The distance to the site's neighbours, change in volume per atom and substitution energy given here for 8 antimony-doped crystals are results of r2SCAN calculations run in the unnamed plane-wave code.

| crystal | crystal structure | defect | mean distance to neighbours (Å) | change in volume (%) | substitution energy (eV) |
|---|---|---|---|---|---|
| Rb5CuSe3 | P-62m | Sb-doped, cell of 27 atoms | 2.502 | 2.70 | 2.334 |
| WSiGe | I4mm | Sb-doped, cell of 27 atoms | 2.737 | 2.02 | 1.652 |
| ZrSeF2 | P4/mmm | Sb-doped, cell of 32 atoms | 2.204 | 1.75 | 6.777 |
| Si5Ge3C2 | Cm | Sb-doped, cell of 30 atoms | 2.494 | 1.63 | 1.373 |
| SiGe4Sn5 | R3m | Sb-doped, cell of 30 atoms | 2.828 | 0.81 | 0.330 |
| Si5Ge3 | P-43m | Sb-doped, cell of 64 atoms | 2.570 | 0.76 | 1.057 |
| PtSn2 | fluorite | Sb-doped, cell of 24 atoms | 2.832 | 0.31 | 0.470 |
| Ti2Sn | P6_3/mmc | Sb-doped, cell of 36 atoms | 2.922 | -0.04 | -0.148 |

The distance to the site's neighbours tends to fall as the substitution energy rises across the table. An exception appears when Sb-doped Rb5CuSe3 is compared with Sb-doped Si5Ge3C2. With a substitution energy of 2.334 eV against 1.373 eV, Sb-doped Rb5CuSe3 has the higher substitution energy, while its distance to the site's neighbours (2.502 Å) is larger than that of Sb-doped Si5Ge3C2 (2.494 Å). Crystals that contain tin, 3 in number, have a mean distance to the site's neighbours of 2.861 Å, while the rest average 2.501 Å.